This table gathers calculated values of the electron affinity and band gap for 13 films with (110) faces that contain nitrogen. All of them come from HSE06@PBE calculations run in GPAW 26.7.0. A prior relaxation with PBEsol provided the crystal structures on which these calculations are based.

```
crystal,crystal structure,film,electron affinity (eV),band gap (eV)
Ga2InN3(110),–,"10 Å, In at the surface",4.317,1.16
BC2N(110),P222_1,10.2 Å,4.765,1.22
Al5In2N7(110),–,"11 Å, In at the surface",3.950,1.40
Y2Al3Ga5N10(110),–,"10 Å, Y at the surface",3.937,1.65
InAlN2(110),I-42d,5.0 Å,4.135,1.76
Ca3BN3(110),P4/mmm,5.0 Å,1.756,1.84
GaAlN2(110),P4/mmm,10.4 Å,3.254,1.84
Al5B2N7(110),–,"11 Å, B at the surface",4.799,2.55
CaGeN2(110),I-42d,3.8 Å,2.466,2.69
AlN(110),zinc blende,4.6 Å,3.274,2.83
Al5Ga2N7(110),–,"11 Å, Ga at the surface",3.138,3.74
MgSiN2(110),I-42d,9.8 Å,2.319,3.94
Si2N2O(110),Cmc2_1,18.8 Å,2.420,5.29
```

In general, a larger band gap goes along with a smaller electron affinity in these crystals, with some exceptions. The comparison between Al5B2N7(110) and Al5In2N7(110) departs from this pattern, since Al5B2N7(110) has the larger band gap, 2.55 eV against 1.40 eV, while its electron affinity is larger, 4.799 eV against 3.950 eV.